Using r2SCAN+D3(BJ) in GPAW 26.7.0, we calculated the minimum direct gap, volume per atom and density of 7 crystals of two elements, and the results are listed below. For mean atomic mass, the formula is all that is needed, so this column is not a calculated property.

| crystal | minimum direct gap (eV) | volume per atom (Å³) | mean atomic mass (u) | density (g/cm³) |
|---|---|---|---|---|
| MoSe2 (P6_3/mmc) | 1.485 | 20.40 | 84.6 | 6.89 |
| Cu2O (Pn-3m) | 0.796 | 12.78 | 47.7 | 6.20 |
| AlP (P4_2/mnm) | 2.181 | 21.26 | 29.0 | 2.26 |
| SiC (wurtzite) | 4.510 | 10.30 | 20.0 | 3.23 |
| Bi2S3 (R-3m) | 0.973 | 26.05 | 102.8 | 6.56 |
| SiSe2 (Ibam) | 2.252 | 27.71 | 62.0 | 3.72 |
| BaS2 (I4/mmm) | 1.620 | 28.24 | 67.2 | 3.95 |

On the whole, density and mean atomic mass go together here: where the density is higher, the mean atomic mass is usually higher too. Exceptions exist. For MoSe2, the density is 6.89 g/cm³ and the mean atomic mass 84.6 u, for Bi2S3 they are 6.56 g/cm³ and 102.8 u, so the density of MoSe2 is higher while its mean atomic mass is lower. Why is Bi2S3 less dense than MoSe2 when its atoms are heavier? Its volume per atom is 26.05 Å³, while that of MoSe2 is 20.40 Å³. With density equal to mean atomic mass over volume per atom, the larger volume outweighs the extra mass. The highest density in the table belongs to MoSe2 (6.89 g/cm³). The lowest density belongs to AlP (2.26 g/cm³).